The calculations used LDA as implemented in GPAW 26.7.0. They were carried out for 8 crystals of four elements. The table gives the resulting density, volume per atom and formation energy. Mean atomic masses come from the formulas alone. No calculation was needed for them. With LDA, volumes are usually slightly underestimated. This makes densities slightly too high.

| crystal | structure | density (g/cm³) | volume per atom (Å³) | mean atomic mass (u) | formation energy (eV/atom) |
|---|---|---|---|---|---|
| Bi3SbTe4S2 | Cm | 7.51 | 29.24 | 132.3 | −0.2490 |
| Hf4Si3GeS4 | I-42m | 8.62 | 16.03 | 83.3 | −1.3206 |
| Ga4TeSe2S | P3m1 | 5.15 | 24.03 | 74.6 | −0.4985 |
| Ba2ScSbS6 | Fm-3m | 4.47 | 23.53 | 63.4 | −1.4388 |
| LiIn2AgS4 | I-4 | 4.40 | 22.29 | 59.1 | −0.7661 |
| BaSr2Zn3O6 | C2 | 5.61 | 14.91 | 50.4 | −2.3585 |
| Ca2Zn2SeS3 | P3m1 | 3.29 | 24.36 | 48.3 | −1.2925 |
| ScAlMgO4 | Imma | 3.66 | 10.38 | 22.9 | −3.4439 |

The largest volume per atom in the table belongs to Bi3SbTe4S2, with 29.24 Å³. The smallest belongs to ScAlMgO4, with 10.38 Å³. The formation energy and the volume per atom tend to rise together. This holds for most, though not necessarily all, entries. Compare Hf4Si3GeS4 with Ba2ScSbS6. Hf4Si3GeS4 has the higher formation energy of the two, −1.3206 eV/atom against −1.4388 eV/atom. Its volume per atom is still smaller, 16.03 Å³ against 23.53 Å³. This pair is an exception.